For 10 films that contain nickel, the table gives the mean nearest-neighbour distance and density of states near the Fermi level as calculated with r2SCAN in the unnamed plane-wave code.

| crystal | crystal structure | film | mean nearest-neighbour distance (Å) | DOS within 0.2 eV of the Fermi level (states/eV per atom) |
|---|---|---|---|---|
| Ba3Ni3Br4F14(11-20) | – | 11 Å, Br at the surface | 2.01 | 0.33 |
| NiSi2(100) | I4/mcm | 5.5 Å | 2.27 | 0.28 |
| NiGe(110) | Pnma | 8.7 Å | 2.29 | 0.38 |
| Co3Ni5Ir2Si20(11-20) | – | 9 Å, Ir at the surface | 2.30 | 0.32 |
| Ni8Si2GeSn(010) | – | 10 Å, Sn at the surface | 2.32 | 0.57 |
| NiPtGe(100) | Pmmn | 7.0 Å | 2.36 | 0.66 |
| NiPd2IrGe2(010) | P2_1/m | 3.8 Å | 2.43 | 0.66 |
| TiNiGe2(100) | Pmn2_1 | 9.8 Å | 2.45 | 0.50 |
| CaNiGe(100) | P4/nmm | 12.4 Å | 2.53 | 0.66 |
| Sc5NiAg4(110) | P4/mmm | 4.6 Å | 2.68 | 1.00 |

On the whole, the mean nearest-neighbour distance is larger where the density of states near the Fermi level is higher. Compare NiPtGe(100) with TiNiGe2(100). The density of states near the Fermi level of NiPtGe(100) is higher (0.66 states/eV per atom against 0.50 states/eV per atom), while its mean nearest-neighbour distance is smaller (2.36 Å against 2.45 Å).

A mean density of states near the Fermi level of 0.39 states/eV per atom is found for the 3 crystals that contain silicon, and one of 0.60 states/eV per atom for the others. Of all the crystals listed, Sc5NiAg4(110) has the highest density of states near the Fermi level (1.00 states/eV per atom) and NiSi2(100) the lowest (0.28 states/eV per atom).